# Distance to the site's neighbours and change in volume per atom for a set of point defects in crystals that contain sulfur

We report here the distance to the site's neighbours and change in volume per atom of 10 point defects in crystals that contain sulfur, each calculated with PET-OMat-S+D3(BJ) in UPET.

| crystal | crystal structure | defect | mean distance to neighbours (Å) | change in volume (%) |
|---|---|---|---|---|
| Hf2TiS6 | C2/m | Bi-doped, cell of 36 atoms | 2.73 | 3.51 |
| Mo2SeS3 | P3m1 | 16.7% Sb | 2.85 | 3.44 |
| Ga2SeS | P-6m2 | I-doped, cell of 32 atoms | 2.76 | 3.29 |
| HfSnSe2S2 | P3m1 | Bi-doped, cell of 24 atoms | 2.77 | 1.50 |
| W2SeS3 | P3m1 | Ta-doped, cell of 24 atoms | 2.49 | 0.83 |
| Hf3Se2S4 | P-3m1 | 6.25% As | 2.67 | 0.26 |
| Mo4TeSeS6 | P3m1 | P-doped, cell of 36 atoms | 2.45 | -0.47 |
| Hf2Se3S | P3m1 | P-doped, cell of 24 atoms | 2.54 | -0.52 |
| W4Se5S3 | Cm | P-doped, cell of 24 atoms | 2.45 | -1.04 |
| TiSnS4 | P-3m1 | P-doped, −0.8% biaxial strain in the (0001) plane, cell of 24 atoms | 2.45 | -1.06 |

With few exceptions, the change in volume per atom is larger where the distance to the site's neighbours is larger. One departure from this trend involves Bi-doped HfSnSe2S2 and Bi-doped Hf2TiS6: although the distance to the site's neighbours of Bi-doped HfSnSe2S2 is larger (2.77 Å versus 2.73 Å), its change in volume per atom, 1.50 %, is smaller than that of Bi-doped Hf2TiS6, 3.51 %. The change in volume per atom ranges from -1.06 % for P-doped TiSnS4 to 3.51 % for Bi-doped Hf2TiS6.